## Calculated density of states near the Fermi level and substitution energy for point defects in crystals that contain titanium

Using Quantum ESPRESSO 7.5 with PBE, density of states near the Fermi level and substitution energy were calculated for 12 point defects in crystals that contain titanium. The table gives the results.

<table>
<tr><th>crystal</th><th>crystal structure</th><th>defect</th><th>DOS within 0.4 eV of the Fermi level (states/eV per atom)</th><th>substitution energy (eV)</th></tr>
<tr><td>Ba2TiNbO6</td><td>P4/mmm</td><td>Sr-doped, cell of 30 atoms</td><td>0.2</td><td>-0.11</td></tr>
<tr><td>ZrHf2TiN4</td><td>P2/m</td><td>W-doped, cell of 32 atoms</td><td>0.4</td><td>3.35</td></tr>
<tr><td>ZrHfTiN3</td><td>P3m1</td><td>O-doped, cell of 24 atoms</td><td>0.4</td><td>-1.20</td></tr>
<tr><td>Hf2TiN3</td><td>I4/mmm</td><td>Zr-doped, cell of 30 atoms</td><td>0.4</td><td>-0.01</td></tr>
<tr><td>TiN</td><td>rock salt</td><td>O-doped, cell of 32 atoms</td><td>0.4</td><td>-1.69</td></tr>
<tr><td>ZrTiN2</td><td>R-3m</td><td>F-doped, cell of 28 atoms</td><td>0.4</td><td>-0.50</td></tr>
<tr><td>HfTiH4</td><td>R-3m</td><td>V-doped, cell of 24 atoms</td><td>0.4</td><td>1.16</td></tr>
<tr><td>TiO</td><td>Pm-3m</td><td>F-doped, cell of 24 atoms</td><td>0.6</td><td>0.08</td></tr>
<tr><td>Ti4Si3Ge</td><td>Fmmm</td><td>Ga-doped, cell of 32 atoms</td><td>0.6</td><td>-0.03</td></tr>
<tr><td>Ti2C</td><td>R-3m</td><td>O-doped, cell of 36 atoms</td><td>0.7</td><td>-3.18</td></tr>
<tr><td>TiCuSb</td><td>P6_3/mmc</td><td>Nb-doped, cell of 36 atoms</td><td>1.0</td><td>0.64</td></tr>
<tr><td>Ti</td><td>fcc</td><td>In-doped, cell of 27 atoms</td><td>1.6</td><td>-0.76</td></tr>
</table>

Here the density of states near the Fermi level gives no useful hint about the substitution energy.

All defects here are neutral, and energies refer to atoms exchanged with the pure elements.